To get a feel for how such data can be read, we start from a table of 10 crystals of three elements. Their minimum optical phonon frequency and density were calculated with MACE-MPA-0+D3(BJ) in MACE. The mean atomic mass is listed only for comparison, since it can be found from the formula without any calculation.

| crystal | structure | min. optical phonon at Γ (cm⁻¹) | mean atomic mass (u) | density (g/cm³) |
|---|---|---|---|---|
| Sn3Se2S4 | P-1 | 69 | 71 | 5.102 |
| GaCuSe2 | I-42d | 61 | 73 | 5.554 |
| BiSbTe3 | R3m | 49 | 143 | 7.240 |
| CdGeAs2 | I-42d | 31 | 84 | 5.494 |
| NaNbSe3 | R3c | 29 | 71 | 4.889 |
| HfTiS4 | I4_1/amd | -36 | 59 | 4.498 |
| SiPbCl6 | C2 | -42 | 56 | 3.196 |
| LuTaO4 | P-4m2 | -92 | 70 | 10.632 |
| NaSbO3 | Cmcm | -95 | 39 | 5.546 |
| MgGe3O7 | C2 | -123 | 32 | 4.724 |

There is a clear trend between the mean atomic mass and the minimum optical phonon frequency. On the whole, the crystals with a higher mean atomic mass also show a higher minimum optical phonon frequency. We should not expect the rule to hold for every pair. For CdGeAs2 and Sn3Se2S4, the mean atomic mass values are 84 u and 71 u, so CdGeAs2 has the higher one, but the minimum optical phonon frequency values are 31 cm⁻¹ and 69 cm⁻¹, and the minimum optical phonon frequency of CdGeAs2 is lower. Looking only at the mean atomic mass, we could hardly tell NaNbSe3 (71 u) from LuTaO4 (70 u). Their minimum optical phonon frequency, on the other hand, is clearly different, with 29 cm⁻¹ and -92 cm⁻¹. Here is a point that often confuses beginners. When a table of phonon frequencies shows a negative number, it is reporting an imaginary frequency, and an imaginary frequency means that the structure is not stable in the form shown.